# Crystals that contain zirconium: effective electron mass, effective hole mass and minimum direct gap

For 6 crystals that contain zirconium, the effective electron mass, effective hole mass and minimum direct gap given below were obtained from PBE+U calculations carried out in SIESTA. The crystal structures used here had previously been relaxed with PBE. Unlike the other columns, the mean atomic mass is determined by the formula alone and was not calculated.

| crystal | mean atomic mass (u) | electron mass (mₑ) | hole mass (mₑ) | minimum direct gap (eV) |
|---|---|---|---|---|
| Zr2HfGeO8 (Imm2) | 47 | 0.625 | 1.9 | 2.0 |
| Zr2HfSiO8 (Cmm2) | 43 | 0.966 | 2.1 | 2.4 |
| ZrSnPb2O6 (Pmm2) | 72 | 0.456 | 0.7 | 2.0 |
| Sr2CaZr2O7 (I4mm) | 42 | 0.531 | 1.4 | 3.4 |
| ZrGeO4 (Pmn2_1) | 38 | 0.370 | 1.8 | 1.6 |
| ZrTi2Pb3O9 (Cmm2) | 64 | 0.351 | 0.6 | 2.9 |

Zr2HfSiO8 and ZrTi2Pb3O9 mark the two ends of the effective electron mass range, at 0.966 mₑ and 0.351 mₑ respectively. A larger effective electron mass is, for most entries, accompanied by a larger effective hole mass. Compared with ZrGeO4, ZrSnPb2O6 combines a larger effective electron mass (0.456 mₑ versus 0.370 mₑ) with a smaller effective hole mass (0.7 mₑ versus 1.8 mₑ), contrary to the tendency stated above.